The table below lists the band gap, effective hole mass and effective electron mass of 8 crystals that contain zinc. All values were calculated with PBEsol in GPAW 26.7.0.

```
crystal     structure  band gap (eV)  hole mass (mₑ)  electron mass (mₑ)
ZnSi2GeO6          R3            3.1            1.29               0.957
Zn2BeS3          Imm2            2.9            0.45               0.224
Mg4ZnCdO6          P1            1.9            1.15               0.290
Na2ZnSe2         Ibam            1.8            0.51               0.177
MgZn2Se3         Imm2            1.6            0.30               0.124
Mg3Zn2CdO6         P1            1.6            0.94               0.255
K2ZnCdO3         P2_1            1.0            0.71               0.218
ZnCd4Te5           Cm            0.7            0.15               0.062
```

Of all the crystals in the table, ZnSi2GeO6 had the largest effective electron mass (0.957 mₑ), and ZnCd4Te5 had the smallest effective electron mass (0.062 mₑ). When the crystals were compared, those with a larger effective hole mass mostly also had a larger effective electron mass. Na2ZnSe2 and Zn2BeS3 went against this. With 0.51 mₑ, Na2ZnSe2 had a larger effective hole mass than Zn2BeS3, which had 0.45 mₑ. Even so, the effective electron mass of Na2ZnSe2, 0.177 mₑ, was smaller than that of Zn2BeS3, 0.224 mₑ. The band gaps from PBEsol were likely smaller than measured ones, since this is usually the case for PBEsol. It should be kept in mind that calculations of this kind cannot tell whether every one of these crystals can be made. Some have only been proposed on paper.